Table of formation energy, elastic constant C33 and band gap: crystals of space group P3m1 that contain sulfur

The table lists formation energy, elastic constant C33 and band gap for 7 crystals of space group P3m1 that contain sulfur. All values were calculated with optB88-vdW in CP2K 2026.2.

| crystal | formation energy (eV/atom) | C33 (GPa) | band gap (eV) |
|---|---|---|---|
| Sn3Se5S | −0.319 | 28.06 | 0.357 |
| Pt4Se5S3 | −0.428 | 28.47 | 0.000 |
| SiSeS | −0.445 | 37.14 | 0.712 |
| MoSeS | −0.612 | 47.61 | 0.000 |
| NbWSe2S2 | −0.936 | 56.14 | 0.000 |
| Mo2SeS3 | −0.994 | 56.39 | 0.680 |
| Ti3Se5S | −1.271 | 37.65 | 0.000 |

Of all entries, Mo2SeS3 shows the highest elastic constant C33 (56.39 GPa) and Sn3Se5S the lowest (28.06 GPa). Sorting by elastic constant C33 brings out an inverse trend. A higher elastic constant C33 generally means a lower formation energy. NbWSe2S2 and Ti3Se5S go against this. NbWSe2S2 has the higher elastic constant C33 (56.14 GPa against 37.65 GPa), yet its formation energy is higher: −0.936 eV/atom against −1.271 eV/atom. With elastic constant C33 values of 37.14 GPa and 37.65 GPa, SiSeS and Ti3Se5S are almost alike. In formation energy they are not: −0.445 eV/atom against −1.271 eV/atom.